Table of degree of spin polarisation near the Fermi level and maximum atomic spin moment for crystals that contain tungsten

Using GPAW with LDA, we calculated the degree of spin polarisation near the Fermi level and maximum atomic spin moment for 7 crystals that contain tungsten. The table shows what came out. The calculations start from structures that had already been relaxed with rev-vdW-DF2.

```
crystal    structure  degree of spin polarisation (%)  max. spin moment of an atom (μB)
WMoBi2Br2      P-6m2                                3                              0.10
VWSe2S2         P3m1                               23                              0.54
VWSe3S          P3m1                               29                              0.58
VWTe2Se2        P3m1                               20                              0.60
MnWSe2S2        P3m1                               81                              1.26
FeWSeS3         P3m1                               42                              1.46
CrWTe4         P-6m2                               35                              1.94
```

The degree of spin polarisation near the Fermi level and the maximum atomic spin moment mostly rise together here. Not every pair fits. MnWSe2S2 has a degree of spin polarisation near the Fermi level of 81 % and CrWTe4 one of 35 %, so the degree of spin polarisation near the Fermi level of MnWSe2S2 is higher, but the maximum atomic spin moment of MnWSe2S2 is smaller: 1.26 μB, compared with 1.94 μB for CrWTe4.